## Crystals of three elements compared by formation energies

For 10 crystals of three elements we have calculated the formation energies with PBEsol, using GPAW, and the results are collected in the following table. Unlike the other columns, the mean atomic mass is not calculated but simply read off from the formula.

```
crystal   structure  formation energy (eV/atom)  mean atomic mass (u)
Be2CuH6        C222                        0.19                   9.7
LiAl2Cd2     P4/nmm                        0.08                  57.1
In2AsP         Imm2                       -0.04                  83.9
Nb2W2C3      I4/mmm                       -0.25                  84.2
PdRuGe2        P2_1                       -0.39                  88.2
Rb3Lu2P3       R-3m                       -0.41                  87.4
AlInS3          R-3                       -0.85                  47.6
Ti7MoN8        P2/m                       -1.72                  33.9
Ti2S2O        P-6m2                       -1.91                  35.2
YScO3          Pnma                       -3.65                  36.4
```

The formation energy is highest for Be2CuH6, where it reaches 0.19 eV/atom, and lowest for YScO3, where it comes to -3.65 eV/atom. Comparing the mean atomic mass with the formation energy, we find no clear pattern connecting the two for these crystals.